Using VASP with HSE06, the Fermi velocity and density of states near the Fermi level were calculated for 12 crystals of two elements. The table shows the results. Before these calculations, the structures had been relaxed with another method, r2SCAN. The mean atomic mass follows from the chemical formula alone and did not need any calculation.

```
crystal,structure,mean Fermi velocity (×10⁵ m/s),DOS within 0.2 eV of the Fermi level (states/eV per atom),mean atomic mass (u)
TiRh,P4/mmm,5.661,0.74,75
VMo,Cmmm,6.987,0.66,73
NbW,Cmmm,7.768,0.61,138
TaPd,P4/mmm,7.557,0.53,144
VSe,WC type,6.115,0.53,65
HfIr,P4/mmm,7.214,0.48,185
TiN,rock salt,9.384,0.32,31
Cu2Ge,antifluorite,12.965,0.30,67
VCo3,Cu3Au type,5.112,0.30,57
Cu3Ag,C2/m,13.565,0.22,75
ScB2,P6/mmm,8.013,0.21,22
Ga2Cu,P4/mmm,13.907,0.20,68
```

On the whole, the density of states near the Fermi level is lower where the Fermi velocity is higher. Compare NbW with VCo3. The Fermi velocity of NbW is higher (7.768 ×10⁵ m/s against 5.112 ×10⁵ m/s), while its density of states near the Fermi level is higher (0.61 states/eV per atom against 0.30 states/eV per atom). At the top of the range of density of states near the Fermi level is TiRh with 0.74 states/eV per atom. At the bottom is Ga2Cu with 0.20 states/eV per atom. Grouping the crystals helps here: the 3 that contain copper have a mean density of states near the Fermi level of 0.24 states/eV per atom, the rest a mean of 0.49 states/eV per atom.